**Crystals of four elements: refractive index at 193 nm, effective hole mass and effective electron mass**

Below are the refractive index at 193 nm, effective hole mass and effective electron mass of 7 crystals of four elements. All values were calculated with mBJ using VASP. The crystal structures had been relaxed with r2SCAN before these calculations.

```
crystal	refractive index at 193 nm	hole mass (mₑ)	electron mass (mₑ)
CaAg2SiS4 (I222)	2.18	0.5	0.380
CaAu2SiS4 (I222)	2.25	0.6	0.357
AlGa4In3N8 (Pm)	2.42	0.6	0.204
MgAg2GeSe4 (I-4)	2.53	0.7	0.225
Mg4ZnHgO6 (P-3m1)	1.91	1.8	0.873
Mg4ZnCdO6 (P-3m1)	1.89	1.9	0.649
Y2TaNbO8 (P2)	2.57	2.2	3.443
```

With 2.57, Y2TaNbO8 has the highest refractive index at 193 nm listed, while Mg4ZnCdO6 has the lowest at 1.89. Across the table, knowing the refractive index at 193 nm of a crystal says little about its effective electron mass. A mean refractive index at 193 nm of 2.11 is found for the 3 crystals that contain magnesium, against 2.35 for the others.